Results for crystals of space group I4/mmm: calculated maximum atomic spin moments

Listed below are the maximum atomic spin moments of 11 crystals of space group I4/mmm, as obtained from calculations at the r2SCAN level with VASP 6.6.1. Prior to these calculations, all structures were relaxed with PBE+U. It should be added that the mean atomic mass follows from the formula alone and is not an outcome of the calculations.

| crystal | mean atomic mass (u) | max. spin moment of an atom (μB) |
|---|---|---|
| Ca2V3Ag2O10 | 35.81 | 0.2 |
| Na3Ni2F7 | 26.61 | 1.7 |
| K2NaNi2F7 | 29.30 | 1.7 |
| Ba2SrCo2O6 | 52.38 | 2.7 |
| Li2Y2Mn3O10 | 30.38 | 2.8 |
| K2La2Mn3O10 | 40.05 | 3.0 |
| Mn2Pb3O7 | 70.29 | 3.0 |
| Ca2VMnO6 | 28.20 | 3.5 |
| KNa2Fe2F7 | 27.48 | 3.7 |
| Sr5Fe2BiO10 | 51.04 | 3.8 |
| Na3Mn2F7 | 25.99 | 4.6 |

For the crystals listed, maximum atomic spin moment and mean atomic mass appear to be unrelated, at least in any clear way. The maximum atomic spin moment ranges from 0.2 μB for Ca2V3Ag2O10 to 4.6 μB for Na3Mn2F7. The 5 crystals that contain manganese have a mean maximum atomic spin moment of 3.4 μB, compared with 2.3 μB for the remaining ones.